## Volume per atom and density of states near the Fermi level in crystals that contain nickel, computed values

Below are 15 crystals that contain nickel. We calculated their volume per atom and density of states near the Fermi level with r2SCAN, using the unnamed plane-wave code.

```
crystal     structure  volume per atom (Å³)  DOS within 0.2 eV of the Fermi level (states/eV per atom)
Ni2Rh7          P-31m                 13.21                                                        1.3
TiNi        CsCl type                 13.36                                                        1.2
NbAl2Ni        I4/mmm                 14.36                                                        0.7
Ni4CuSn2Sb     I4/mmm                 16.45                                                        0.6
CoNiSn2          Pmma                 17.12                                                        0.6
In3CoNi2         Cmmm                 16.96                                                        0.6
NiAs        NiAs type                 14.09                                                        0.5
NiCu3           P-6m2                 11.14                                                        0.5
SrNiS2O          Cmcm                 17.14                                                        0.5
Ti2NiPdSi4         Pm                 14.05                                                        0.4
Zn3Ni3Ge2        Pmm2                 12.69                                                        0.4
In3Ni2          P-3m1                 17.60                                                        0.3
LaNiSnH2     P6_3/mmc                 14.83                                                        0.3
NiCu2PtSi4         Pm                 13.47                                                        0.3
CoNiSi4          R-3m                 12.65                                                        0.2
```

In3Ni2 has the largest volume per atom in the table, with 17.60 Å³. NiCu3 has the smallest volume per atom, with 11.14 Å³. Density of states near the Fermi level and volume per atom seem unrelated in this set of crystals. Neither follows the other in a clear way. The mean volume per atom is 16.13 Å³ for the 3 crystals that contain tin. It is 14.23 Å³ for the remaining crystals.